Below are 7 crystals of space group R3m with their density, Debye temperature and elastic constant C33. The values come from PBE calculations in VASP.

```
crystal,density (g/cm³),elastic Debye temperature (K),C33 (GPa)
Zn3Ga2O6,5.618,426.2,258.2
AlBSbAs,4.512,404.2,179.9
ScAgS2,4.264,284.5,146.1
GaInSbAs,5.258,238.1,94.2
Mg4CdSe5,3.654,231.8,75.9
ZnHgTeS,6.298,192.2,86.6
MnCdTe2,5.147,161.1,57.5
```

Crystals with a higher elastic constant C33 mostly have a higher Debye temperature as well. ZnHgTeS and Mg4CdSe5 go against this: ZnHgTeS has the higher elastic constant C33 (86.6 GPa against 75.9 GPa), yet its Debye temperature is lower (192.2 K against 231.8 K). The extremes of elastic constant C33 are Zn3Ga2O6 with 258.2 GPa and MnCdTe2 with 57.5 GPa. Calculations of this kind do not show whether all of these crystals can be made, and some exist only on paper.